**Calculated band gap and volume per atom for crystals with the half-Heusler structure**

For 8 crystals with the half-Heusler structure, the band gap and volume per atom given here were computed at the LDA level using SIESTA.

| crystal | band gap (eV) | volume per atom (Å³) |
|---|---|---|
| TiCoSb | 1.15 | 16.12 |
| LiInSn | 0.00 | 24.19 |
| ScAuSn | 0.20 | 21.51 |
| NaLiO | 3.28 | 10.94 |
| LiZnN | 0.99 | 9.23 |
| MnPtSb | 0.00 | 19.04 |
| NbRuSb | 0.30 | 19.04 |
| TiPdGe | 0.70 | 16.65 |

The volumes per atom range from 9.23 Å³ for LiZnN to 24.19 Å³ for LiInSn. The band gaps and volumes per atom broadly run against each other: where the band gap is larger, the volume per atom is mostly smaller. One departure concerns ScAuSn and MnPtSb. The band gap is 0.20 eV for ScAuSn and 0.00 eV for MnPtSb, while the volume per atom is 21.51 Å³ and 19.04 Å³ respectively, so the volume per atom of ScAuSn is larger despite the larger band gap.